Films with (001) faces, with calculated surface energy and mean nearest-neighbour distance

This page collects calculated values of surface energy and mean nearest-neighbour distance for 16 films with (001) faces. All calculations were carried out in UPET with PET-OMat-S.

```
crystal        crystal structure    film  surface energy (J/m²)  mean nearest-neighbour distance (Å)
CaWO4(001)                I4_1/a  11.5 Å                   0.41                                 1.92
RuO2(001)                   Pa-3   9.6 Å                   1.45                                 1.94
TiSi2(001)                  Fddd   8.6 Å                   1.70                                 2.51
HfN(001)               rock salt  11.2 Å                   1.15                                 2.23
SnO2(001)                 rutile   9.6 Å                   1.75                                 2.03
FeSb2(001)                  Pnnm   5.0 Å                   0.78                                 2.45
Ni2Cu3(001)                 C2/m   7.9 Å                   2.39                                 2.44
LaNiBN(001)               P4/nmm  14.7 Å                   0.74                                 1.90
FePtSi2(001)                P2_1  14.0 Å                   1.32                                 2.32
Fe(001)                      bcc   4.2 Å                   2.62                                 2.43
Ta3SiGe5(001)                 C2  20.1 Å                   1.41                                 2.64
GaN(001)               rock salt  12.8 Å                   0.78                                 2.11
SiO2(001)                 rutile   8.1 Å                   2.44                                 1.70
NiO(001)               rock salt   8.4 Å                   0.92                                 2.09
NiPdSi2(001)                P2_1   4.6 Å                   0.64                                 2.40
FeCo(001)                   P2/c   3.4 Å                   2.50                                 2.29
```

The mean nearest-neighbour distance is largest for Ta3SiGe5(001) and smallest for SiO2(001), with values of 2.64 Å and 1.70 Å respectively. The mean nearest-neighbour distance and the surface energy appear to be unrelated for the crystals considered here.